### Calculated mean nearest-neighbour distance and formation energy for crystals of space group I4/mmm

For 16 crystals of space group I4/mmm, the mean nearest-neighbour distance and formation energy given here were computed at the PET-OMat-S level using UPET.

| crystal | mean nearest-neighbour distance (Å) | formation energy (eV/atom) |
|---|---|---|
| Cr2In | 2.55 | 0.2857 |
| CuGe2 | 2.62 | 0.2748 |
| LiAg2BN2 | 1.94 | 0.1445 |
| Zn3Ge | 2.85 | 0.1235 |
| Ta3W2 | 2.79 | −0.0801 |
| Pd5B | 2.27 | −0.0809 |
| ZnIr2B2 | 2.24 | −0.2838 |
| LiCu2P2 | 2.39 | −0.3304 |
| SrCu2Ge2 | 2.65 | −0.3690 |
| Al3Ni4 | 2.44 | −0.4120 |
| GdCo2Ge2 | 2.49 | −0.5999 |
| SrRh2Ge2 | 2.64 | −0.7702 |
| CeNi2Si2 | 2.48 | −0.8042 |
| HfPd2 | 2.80 | −0.8255 |
| YIr2Si2 | 2.55 | −1.0941 |
| Hf4N3 | 2.23 | −1.5935 |

No clear relation between the mean nearest-neighbour distance and the formation energy is apparent in this table.